Here we consider 9 point defects in crystals that contain selenium and report their change in volume per atom and distance to the site's neighbours, which were calculated at the PBEsol level with the unnamed code.

```
crystal       crystal structure                      defect  change in volume (%)  mean distance to neighbours (Å)
Sn4TeSe2S5                   Cm  Bi-doped, cell of 24 atoms                  3.26                             2.93
In2SeS2                      Cc                      25% Cl                  1.71                             2.85
ZnSe                   wurtzite  Sn-doped, cell of 36 atoms                  2.87                             2.81
PtSn3SeS7                   R3m  As-doped, cell of 48 atoms                  0.35                             2.68
Zn4Hg2Te3Se3               P3m1  Bi-doped, cell of 36 atoms                  0.00                             2.66
Cd3TeSe2                   P3m1                     12.5% P                 -1.46                             2.48
In5AgSe4S4                P-42m   P-doped, cell of 28 atoms                 -1.25                             2.46
Cu3PSe4                  Pmn2_1  Pd-doped, cell of 32 atoms                  0.62                             2.45
Ti3Se4                   P6_3/m   S-doped, cell of 28 atoms                 -0.65                             2.44
```

Of all entries, Bi-doped Sn4TeSe2S5 shows the largest distance to the site's neighbours and S-doped Ti3Se4 the smallest. On the whole, the change in volume per atom is larger where the distance to the site's neighbours is larger, although the trend is not strict. Not every pair follows this pattern. Although Bi-doped Zn4Hg2Te3Se3 has a larger distance to the site's neighbours than Pd-doped Cu3PSe4, 2.66 Å versus 2.45 Å, its change in volume per atom of 0.00 % is smaller than that of Pd-doped Cu3PSe4, which is 0.62 %.